Values of mean nearest-neighbour distance and density were computed with r2SCAN in VASP for 13 crystals that contain cobalt. They are listed below. Values of the mean atomic mass follow from the composition and were not obtained from the calculations.

```
crystal	mean nearest-neighbour distance (Å)	mean atomic mass (u)	density (g/cm³)
TaCo6Ge6 (P6/mmm)	2.4246	74.64	9.808
NaCo2AgO4 (C2/m)	2.0478	39.09	6.557
Nb3Co3Si2Ge (P-6)	2.4463	64.92	7.954
MnFe4Co3 (Cmmm)	2.4558	56.89	8.104
Al8CoNi4Cu (P2/m)	2.4177	40.94	5.220
TaCo6Mo (P-6m2)	2.4594	78.81	11.460
CoPt2W2Si4 (P3m1)	2.4071	103.23	10.873
CoNi3Si2Ge2 (Pm)	2.2861	54.56	7.256
Co2NiPtGe4 (Pm)	2.3650	82.77	9.914
Co3PtRuSi10 (Imm2)	2.3162	50.25	6.136
Mn4Co8Pb3Sb (Pm-3m)	2.5886	89.66	10.773
TaCoSi (half-Heusler)	2.4220	89.32	10.172
CoNi (NiAs type)	2.4530	58.81	9.232
```

There is a tendency for the mean atomic mass to be higher in crystals whose density is higher. One exception is TaCo6Mo. Its density is higher than that of Mn4Co8Pb3Sb (11.460 g/cm³ against 10.773 g/cm³), but its mean atomic mass, 78.81 u, is lower than that of Mn4Co8Pb3Sb, 89.66 u. Each atom in Mn4Co8Pb3Sb takes up 13.820 Å³, compared with 11.420 Å³ in TaCo6Mo. This is why Mn4Co8Pb3Sb has the lower density despite its heavier atoms.